In this exercise we look at 10 crystals that contain zirconium. Their Young's modulus, bulk modulus and maximum zone-centre phonon frequency without LO shift were calculated with PBEsol, using the unnamed plane-wave code, and are listed in the table.

```
crystal             Young's modulus (GPa)  bulk modulus (GPa)  max. phonon at Γ, no LO shift (cm⁻¹)
ZrNb2CN2 (P3m1)                       429              301.12                                 632.9
Zr3HfN4 (Cmmm)                        403              272.62                                 518.1
Zr5HfN6 (P2/m)                        401              271.41                                 520.1
ZrTa2SiC4 (P3m1)                      156              189.59                                 700.5
ZrO2 (P4_2/nmc)                       197              189.33                                 639.7
Ba3ZrNb2O9 (P-3m1)                    239              178.06                                 712.8
Ba2ZrNbO6 (P4/mmm)                    243              173.59                                 657.2
ZrTiPb2O6 (Cm)                         88              117.49                                 715.2
Ce2ZrS6 (P-3m1)                        68               90.24                                 292.6
YZrHf2 (Pmm2)                         126               85.48                                 175.1
```

Of all the crystals listed, ZrNb2CN2 has the highest bulk modulus (301.12 GPa) and YZrHf2 the lowest (85.48 GPa). On the whole, the bulk modulus is higher where the Young's modulus is higher. Compare Ba2ZrNbO6 with ZrTa2SiC4. The Young's modulus of Ba2ZrNbO6 is higher (243 GPa against 156 GPa), while its bulk modulus is lower (173.59 GPa against 189.59 GPa). Not all of these crystals are necessarily possible to make, and some exist only on paper. Calculations like these cannot settle that question.